The density of states near the Fermi level and work function of 7 films with (100) faces that contain silicon are listed in the table below. All values were calculated with optB88-vdW in SIESTA. The calculations were carried out on structures that had already been relaxed with PBEsol.

```
crystal          crystal structure    film  DOS within 0.2 eV of the Fermi level (states/eV per atom)  work function (eV)
LaYSi(100)                  I4/mmm   6.7 Å                                                      1.410               2.556
Ti2Ni2SiGe(100)             Pmn2_1   3.7 Å                                                      0.884               4.331
BaSi(100)                     Cmcm   9.9 Å                                                      0.688               1.375
ZrCuSiAs(100)               P4/nmm   5.5 Å                                                      0.625               4.559
PdPtSiGe(100)               Pmn2_1   5.4 Å                                                      0.490               4.679
PdPtSi(100)                   C2/m  13.1 Å                                                      0.301               4.836
Si5Ge3C2(100)                I-4m2   3.6 Å                                                      0.191               4.490
```

- Across the table, a higher density of states near the Fermi level mostly coincides with a smaller work function.
- Counter to the trend, PdPtSiGe(100) shows a work function of 4.679 eV, which is larger than the 4.490 eV found for Si5Ge3C2(100), even though PdPtSiGe(100) has the higher density of states near the Fermi level (0.490 states/eV per atom against 0.191 states/eV per atom).
- For the remaining crystals the mean work function is 3.332 eV, whereas for the 3 crystals that contain germanium it is 4.500 eV.
- Values of the work function range from 1.375 eV for BaSi(100) to 4.836 eV for PdPtSi(100).